Unnamed-code calculations at the r2SCANh level gave the gap between filled and empty levels, change in volume per atom and distance to the site's neighbours of 7 point defects in crystals that contain zinc shown in the table.

| crystal | crystal structure | defect | gap between filled and empty levels (eV) | change in volume (%) | mean distance to neighbours (Å) |
|---|---|---|---|---|---|
| ZnCuAgSnSe4 | I-4 | Ge-doped, cell of 32 atoms | 0.8 | −1.4 | 2.405 |
| ZnIn2SnAs4 | I-42m | P-doped, cell of 32 atoms | 0.7 | −0.7 | 2.521 |
| ZnS | P6_3mc | W-doped, cell of 48 atoms | 0.9 | 0.3 | 2.342 |
| Cu2ZnSnSe4 | I-4 | Te-doped, cell of 32 atoms | 0.7 | 1.1 | 2.725 |
| ZnCu2SiSe4 | Pmn2_1 | 25% Cd | 1.6 | 1.5 | 2.636 |
| ZnAg2SiO4 | Pc | Hg-doped, cell of 32 atoms | 1.6 | 2.4 | 2.216 |
| Zn2PN3 | Cmc2_1 | 25% Sb | 3.0 | 5.8 | 1.954 |

With 5.8 %, Zn2PN3 with 25% Sb has the largest change in volume per atom in the table, while Ge-doped ZnCuAgSnSe4 has the smallest, −1.4 %. There is a tendency for the change in volume per atom to be larger in crystals whose gap between filled and empty levels is larger. This does not hold for Ge-doped ZnCuAgSnSe4 and Te-doped Cu2ZnSnSe4: Ge-doped ZnCuAgSnSe4 has the larger gap between filled and empty levels of the two, 0.8 eV compared with 0.7 eV, while its change in volume per atom of −1.4 % is smaller than the 1.1 % of Te-doped Cu2ZnSnSe4. Averaged over the 3 crystals that contain tin, the change in volume per atom is −0.3 %, compared with 2.5 % for the remaining crystals.